Sheets that contain copper: work function and density of states near the Fermi level

Below are the work function and density of states near the Fermi level of 6 sheets that contain copper. All values were calculated with PBEsol in GPAW 26.7.0.

| crystal | work function (eV) | DOS within 0.2 eV of the Fermi level (states/eV per atom) |
|---|---|---|
| CuCl2 | 6.4 | 0.95 |
| FeCuCl4 | 6.1 | 0.53 |
| CrCuO4 | 7.0 | 0.44 |
| FeCuO4 | 7.8 | 0.35 |
| CuBi2S4 | 5.7 | 0.54 |
| CuSe | 5.6 | 0.64 |

Crystals with a higher density of states near the Fermi level mostly have a smaller work function. An exception is CuCl2, whose density of states near the Fermi level of 0.95 states/eV per atom is higher than that of CuBi2S4 (0.54 states/eV per atom), while its work function, 6.4 eV, is larger than that of CuBi2S4, 5.7 eV. FeCuO4 has the largest work function in the table, 7.8 eV, and CuSe has the smallest, 5.6 eV.